Each row is one of 11 films with (10-10) faces. The columns give the surface energy, mean nearest-neighbour distance, electron affinity and minimum direct gap. These are calculated values (PBEsol, VASP 6.6.1).

```
crystal,crystal structure,film,surface energy (J/m²),mean nearest-neighbour distance (Å),electron affinity (eV),minimum direct gap (eV)
Li6SbAs(10-10),R-3m,3.9 Å,0.7,2.494,2.195,0.25
ZrSiC2(10-10),P6_3mc,8.5 Å,1.3,1.922,2.948,0.46
ScAl2Ga3N6(10-10),P31m,14.5 Å,2.1,1.895,3.657,2.32
LiAgCl2(10-10),R-3m,4.3 Å,0.3,2.431,3.791,1.48
AlAs(10-10),wurtzite,10.4 Å,0.7,2.423,3.897,1.59
GaN(10-10),wurtzite,5.5 Å,1.6,1.841,3.900,1.96
Ga3As2P(10-10),P6_3mc,10.2 Å,0.6,2.378,3.982,0.94
Pb3Te2Se(10-10),P-3m1,11.6 Å,0.4,3.002,4.163,0.47
AlInO3(10-10),P6_3/mmc,8.5 Å,1.1,1.906,4.396,1.52
BP(10-10),wurtzite,8.3 Å,1.7,1.898,4.511,1.64
HgSe(10-10),wurtzite,11.3 Å,0.2,2.610,4.993,0.27
```

As a rule, a larger mean nearest-neighbour distance comes with a smaller minimum direct gap. There may be exceptions. The trend is not strict. For LiAgCl2(10-10) the mean nearest-neighbour distance is 2.431 Å, for ZrSiC2(10-10) it is 1.922 Å. So LiAgCl2(10-10) has the larger mean nearest-neighbour distance. But the minimum direct gap of LiAgCl2(10-10) (1.48 eV) is larger than that of ZrSiC2(10-10) (0.46 eV). ZrSiC2(10-10) and BP(10-10) have almost the same mean nearest-neighbour distance, 1.922 Å and 1.898 Å. Their minimum direct gap differs clearly: 0.46 eV for ZrSiC2(10-10), 1.64 eV for BP(10-10). Of the crystals listed, 3 contain aluminium. Their minimum direct gap averages 1.81 eV, against 0.93 eV for the others.